## Band gaps of crystals of space group I4/m that contain oxygen from calculation

We calculated the band gaps of 8 crystals of space group I4/m that contain oxygen with WC as implemented in FLEUR, and the table that follows reports the values obtained. Before these calculations, the crystal structures had been relaxed with PBEsol. No calculation was needed for the mean atomic mass, which is obtained directly from the chemical formula.

```
crystal,band gap (eV),mean atomic mass (u)
Sr2TiSnO6,3.09,43.78
Sr2ZrRuO6,0.00,46.35
Sr2ZrSnO6,4.09,48.12
Sr2RuSnO6,0.00,49.10
Sr2TaInO6,4.20,56.70
Sr2HfSnO6,4.14,56.84
Ba2ZrHfO6,3.36,64.04
TiSnPb2O6,2.28,67.70
```

Along the series Sr2TiSnO6 3.09 eV, Sr2ZrSnO6 4.09 eV, Sr2HfSnO6 4.14 eV, in which a single element is replaced by the next heavier member of its group, the band gap rises at every step. Comparing the band gap with the mean atomic mass, we find no consistent pattern in these data.